The following 8 crystals that contain molybdenum were calculated with PBEsol, using VASP 6.6.1. For each crystal the table shows the volume per atom and formation energy.

```
crystal	structure	volume per atom (Å³)	formation energy (eV/atom)
TiMo2	cubic Laves	16.5	0.01
CsLiMoO4	Cm	22.4	-2.10
VMoH	Cm	10.3	-0.15
TiMo3	R-3m	15.3	-0.11
Sr3Mo2O7	I4/mmm	13.2	-2.59
TiMo3	Cmmm	15.4	-0.07
Hf2Mo2CN	Cmmm	13.7	-0.74
Ta3Ga2Mo3C4	P3m1	12.5	-0.43
```

The formation energy ranges from −2.59 eV/atom for Sr3Mo2O7 to 0.01 eV/atom for TiMo2. Sorting the table by volume per atom does not bring the formation energy into any recognizable order.